Crystals of space group I4/mmm and their maximum lasting d-shell moment, Sommerfeld coefficient and maximum instantaneous d-shell moment

We report the maximum lasting d-shell moment, Sommerfeld coefficient and maximum instantaneous d-shell moment of 9 crystals of space group I4/mmm. The values were obtained from PBEsol+DMFT calculations in w2dynamics. The geometries come from an earlier relaxation with r2SCAN. DMFT describes the paramagnet at 600 K.

```
crystal     max. lasting moment of a d shell (μB)  Sommerfeld coefficient γ (mJ/(K²·mol of atoms))  max. instantaneous moment of a d shell (μB)
VNi3                                         0.25                                            1.905                                         1.91
NbNi3                                        0.06                                            1.141                                         1.74
Ta3Nb2                                       0.15                                            3.350                                         1.74
Ba2NbO4                                      0.38                                            1.696                                         1.48
ZrTi2N3                                      0.09                                            1.097                                         1.44
Al4Co2RhRu                                   0.14                                            0.700                                         1.34
TaNi3                                        0.03                                            0.992                                         1.03
Zn2Ni5Cu                                     0.28                                            5.351                                         1.00
CaNi2Ge2                                     0.07                                            1.649                                         0.98
```

The Sommerfeld coefficient mostly increases with the maximum lasting d-shell moment, so a larger maximum lasting d-shell moment usually means a larger Sommerfeld coefficient. The tendency does not hold for Al4Co2RhRu and NbNi3. Although Al4Co2RhRu has a larger maximum lasting d-shell moment, 0.14 μB compared with 0.06 μB, its Sommerfeld coefficient of 0.700 mJ/(K²·mol of atoms) is smaller than the 1.141 mJ/(K²·mol of atoms) of NbNi3. Another counterexample is Ba2NbO4. Although its maximum lasting d-shell moment (0.38 μB) is larger than that of Ta3Nb2 (0.15 μB), its Sommerfeld coefficient (1.696 mJ/(K²·mol of atoms)) is smaller than that of Ta3Nb2 (3.350 mJ/(K²·mol of atoms)). The largest Sommerfeld coefficient in the table belongs to Zn2Ni5Cu, at 5.351 mJ/(K²·mol of atoms), and the smallest Sommerfeld coefficient to Al4Co2RhRu, at 0.700 mJ/(K²·mol of atoms). In the series VNi3 1.905 mJ/(K²·mol of atoms), NbNi3 1.141 mJ/(K²·mol of atoms), TaNi3 0.992 mJ/(K²·mol of atoms), one element moves down a group of the periodic table, and the Sommerfeld coefficient falls at each step.